The table below lists minimum direct gap, mean nearest-neighbour distance and effective electron mass for 10 crystals that contain barium. All values were calculated with HSE06 in VASP.

| crystal | minimum direct gap (eV) | mean nearest-neighbour distance (Å) | electron mass (mₑ) |
|---|---|---|---|
| BaO (NiAs type) | 3.9 | 2.74 | 0.55 |
| BaO (rock salt) | 3.3 | 2.76 | 0.49 |
| BaO2 (I4/mmm) | 3.8 | 1.88 | 0.56 |
| Ba2BiPO6 (Fm-3m) | 4.5 | 2.03 | 0.43 |
| Ba2TaAsO6 (Fm-3m) | 3.3 | 2.19 | 0.66 |
| Ba4BiPO (I4mm) | 1.1 | 2.89 | 0.26 |
| Ba4BiPS (I4mm) | 1.1 | 3.10 | 0.16 |
| BaSrScNbO6 (R3) | 4.5 | 2.14 | 0.66 |
| Ba2Ca2BiPS (I4mm) | 1.0 | 2.97 | 0.26 |
| BaScNbSnO6 (R3m) | 3.3 | 2.10 | 0.87 |

Crystals with a larger mean nearest-neighbour distance mostly have a smaller minimum direct gap. It is a tendency, not a strict rule. Compare BaO (NiAs type) with BaScNbSnO6. BaO (NiAs type) has the larger mean nearest-neighbour distance of the two, 2.74 Å against 2.10 Å. Its minimum direct gap is still larger, 3.9 eV against 3.3 eV. Another exception is BaSrScNbO6 compared with BaO2. BaSrScNbO6 has the larger mean nearest-neighbour distance, at 2.14 Å against 1.88 Å. Its minimum direct gap is nonetheless larger, at 4.5 eV against 3.8 eV for BaO2. For the 4 crystals that contain phosphorus, I get a mean minimum direct gap of 1.9 eV. The remaining ones give 3.7 eV.